For this exercise, 11 crystals that contain indium were calculated with PBEsol in VASP, and the table gives their mean nearest-neighbour distance and formation energy.

```json
[
  {"crystal": "GaInCd4O6", "structure": "P2/m", "mean nearest-neighbour distance (Å)": 2.203, "formation energy (eV/atom)": -1.11},
  {"crystal": "Zn3In2", "structure": "R-3m", "mean nearest-neighbour distance (Å)": 2.676, "formation energy (eV/atom)": 0.10},
  {"crystal": "Al4GaInP6", "structure": "Cm", "mean nearest-neighbour distance (Å)": 2.374, "formation energy (eV/atom)": -0.48},
  {"crystal": "In3SbS4", "structure": "I-42m", "mean nearest-neighbour distance (Å)": 2.626, "formation energy (eV/atom)": -0.15},
  {"crystal": "GaIn", "structure": "CsCl type", "mean nearest-neighbour distance (Å)": 3.055, "formation energy (eV/atom)": 0.05},
  {"crystal": "InAu4As", "structure": "F-43m", "mean nearest-neighbour distance (Å)": 2.888, "formation energy (eV/atom)": 0.10},
  {"crystal": "Nb6InPt", "structure": "Pm-3", "mean nearest-neighbour distance (Å)": 2.608, "formation energy (eV/atom)": -0.22},
  {"crystal": "InCu", "structure": "R-3m", "mean nearest-neighbour distance (Å)": 2.754, "formation energy (eV/atom)": 0.18},
  {"crystal": "Sc3In2N5", "structure": "R-3m", "mean nearest-neighbour distance (Å)": 2.262, "formation energy (eV/atom)": -1.18},
  {"crystal": "Mg2In2HgBi", "structure": "Pm", "mean nearest-neighbour distance (Å)": 3.042, "formation energy (eV/atom)": -0.11},
  {"crystal": "In3Ni4Si3", "structure": "Pm", "mean nearest-neighbour distance (Å)": 2.408, "formation energy (eV/atom)": -0.26}
]
```

The mean nearest-neighbour distance ranges from 2.203 Å for GaInCd4O6 up to 3.055 Å for GaIn. As a rule, the mean nearest-neighbour distance and the formation energy rise together here, although the rule need not hold for every pair. Check GaIn and InCu for yourself. GaIn has the larger mean nearest-neighbour distance (3.055 Å, against 2.754 Å for InCu), yet its formation energy (0.05 eV/atom) is lower than that of InCu (0.18 eV/atom).